Calculated maximum atomic spin moment and work function of films that contain aluminium

Below are 11 films that contain aluminium with their maximum atomic spin moment and work function, all calculated with r2SCAN using VASP 6.6.1. Before these calculations, the crystal structures were relaxed with PBEsol.

| crystal | crystal structure | film | max. spin moment of an atom (μB) | work function (eV) |
|---|---|---|---|---|
| AlCo(001) | P2_13 | 9.1 Å | 1.44 | 4.5 |
| Al2CoRu(110) | P4/mmm | 4.1 Å | 1.49 | 4.7 |
| Al4CoPtRu2(110) | P4/mmm | 4.2 Å | 1.50 | 4.8 |
| Al3Co(11-20) | R-3m | 4.2 Å | 1.61 | 4.2 |
| VAlO3(0001) | R-3 | 4.5 Å | 1.77 | 3.5 |
| VAl3(100) | I4/mmm | 3.7 Å | 1.81 | 4.5 |
| MnAl2FeGe2(100) | – | 8 Å, Fe at the surface | 2.72 | 4.6 |
| HfMnAl2Ge2(100) | – | 8 Å, Hf at the surface | 2.79 | 3.5 |
| AlFe3Co2(110) | P4/mmm | 5.9 Å | 3.12 | 4.8 |
| MnAlGe(100) | – | 8 Å, Mn at the surface | 3.25 | 4.7 |
| MnAl(101) | P4/mmm | 12.8 Å | 3.37 | 4.7 |

No clear link between maximum atomic spin moment and work function appears in these data. The mean maximum atomic spin moment is 3.03 μB among the 4 crystals that contain manganese and 1.82 μB among the rest. Of these, MnAl(101) has the largest maximum atomic spin moment (3.37 μB) and AlCo(001) the smallest maximum atomic spin moment (1.44 μB).